# Calculated work function and surface energy for films with (111) faces

Here you will find 6 films with (111) faces together with their work function and surface energy. Every value comes from an LDA calculation run in SIESTA 5.4.2.

```
crystal     crystal structure    film  work function (eV)  surface energy (J/m²)
Cu3Au(111)         Cu3Au type   8.6 Å                5.18                   1.92
NiAs2(111)           fluorite  10.2 Å                4.94                   0.89
ZrIr3(111)         Cu3Au type   4.6 Å                4.46                   2.99
InAg3(111)         Cu3Au type   7.2 Å                4.67                   1.09
Cu(111)                   fcc   8.2 Å                5.17                   2.19
Ag3Pt(111)         Cu3Au type   9.3 Å                5.20                   1.51
```

The work function does not follow the surface energy in any obvious pattern within this set. If you sort by surface energy, ZrIr3(111) comes out on top with 2.99 J/m², while NiAs2(111) sits at the bottom with 0.89 J/m².